**Computed minimum optical phonon frequency, maximum zone-centre phonon frequency without LO shift and density of crystals that contain silicon**

For 14 crystals that contain silicon, minimum optical phonon frequency, maximum zone-centre phonon frequency without LO shift and density were calculated with PET-OMAD-S in UPET. The table sums up what came out. Unlike the other columns, mean atomic mass follows from the chemical formula alone.

| crystal | min. optical phonon at Γ (cm⁻¹) | max. phonon at Γ, no LO shift (cm⁻¹) | mean atomic mass (u) | density (g/cm³) |
|---|---|---|---|---|
| Si5Ge (P-3m1) | 52.2 | 490.33 | 36 | 2.890 |
| SiC (P-3m1) | 154.2 | 971.19 | 20 | 3.133 |
| Si8Ge3C (Cm) | 62.3 | 636.17 | 38 | 3.190 |
| NaGaSi (P4/nmm) | 88.5 | 292.23 | 40 | 3.228 |
| Si2CN4 (P2_1/m) | 124.9 | 1196.73 | 18 | 3.271 |
| Si4GeC5 (P3m1) | 128.9 | 893.15 | 25 | 3.820 |
| Si5Ge6Sn (P-4m2) | 43.6 | 393.05 | 58 | 4.313 |
| Si3GeSnC3 (Cm) | 114.4 | 754.62 | 39 | 4.697 |
| SiSb2 (Pa-3) | 48.8 | 250.57 | 91 | 6.197 |
| NiSi (P2_13) | 116.9 | 380.43 | 43 | 6.453 |
| Si2SnPbC2 (Imm2) | -34.9 | 872.16 | 68 | 6.588 |
| Ru3Si2 (P-3m1) | 116.5 | 386.15 | 72 | 8.714 |
| Hf2TaNbSi4 (Pmmm) | -36.6 | 369.94 | 93 | 9.456 |
| Pt8Si5Ge3 (Pm) | 22.1 | 389.70 | 120 | 12.971 |

Of all the crystals listed, Si2CN4 has the highest maximum zone-centre phonon frequency without LO shift (1196.73 cm⁻¹) and SiSb2 the lowest (250.57 cm⁻¹). In most cases a higher mean atomic mass goes along with a lower maximum zone-centre phonon frequency without LO shift. Compare Pt8Si5Ge3 with NaGaSi: Pt8Si5Ge3 has the higher mean atomic mass, 120 u against 40 u, and still its maximum zone-centre phonon frequency without LO shift is higher, 389.70 cm⁻¹ against 292.23 cm⁻¹. A further case is Si2SnPbC2. With 68 u, it has the higher mean atomic mass compared with 36 u for Si5Ge, yet its maximum zone-centre phonon frequency without LO shift of 872.16 cm⁻¹ is higher than the 490.33 cm⁻¹ found for Si5Ge. If we split the table, the 6 crystals that contain carbon come to 887.34 cm⁻¹ on average for maximum zone-centre phonon frequency without LO shift, and the remaining ones to 369.05 cm⁻¹.

When reading the table, treat any frequency listed as negative as imaginary. That tells us the structure would not stay in this form. One caveat: not all of these crystals are known to be makeable, and calculations of this kind do not settle that. Some are paper-only.